Lattice parameter c, volume per atom and minimum direct gap for a set of crystals of space group C2/m that contain chlorine

Calculations with rev-vdW-DF2 in Quantum ESPRESSO have given us the lattice parameter c, volume per atom and minimum direct gap of 7 crystals of space group C2/m that contain chlorine, which are set out in the table below.

| crystal | c (Å) | volume per atom (Å³) | minimum direct gap (eV) |
|---|---|---|---|
| GaInBr2Cl2 | 8.17 | 27.1 | 1.85 |
| GeSnCl4 | 7.10 | 27.7 | 2.52 |
| SnPbCl4 | 7.68 | 29.6 | 2.70 |
| Cd3Bi2S2Cl8 | 9.16 | 26.4 | 2.73 |
| Zn3Bi2S2Cl8 | 9.04 | 24.0 | 2.74 |
| Hg3Bi2S2Cl8 | 9.34 | 27.0 | 2.89 |
| CdSnCl4 | 7.13 | 27.3 | 3.15 |

Looking across the table, the volume per atom and the lattice parameter c mostly move in opposite directions, so that a larger volume per atom usually comes with a smaller lattice parameter c. Against this trend, Hg3Bi2S2Cl8 combines a larger volume per atom than Zn3Bi2S2Cl8 (27.0 Å³ versus 24.0 Å³) with a lattice parameter c that is larger (9.34 Å versus 9.04 Å).

Along Zn3Bi2S2Cl8 9.04 Å, Cd3Bi2S2Cl8 9.16 Å, Hg3Bi2S2Cl8 9.34 Å, where only one element is replaced by the next one down its group, each step brings a rise in the lattice parameter c. The mean lattice parameter c of the 3 crystals that contain sulfur is 9.18 Å. The crystals that remain have a mean lattice parameter c of 7.52 Å. The largest lattice parameter c in the table belongs to Hg3Bi2S2Cl8 (9.34 Å), and the smallest to GeSnCl4 (7.10 Å).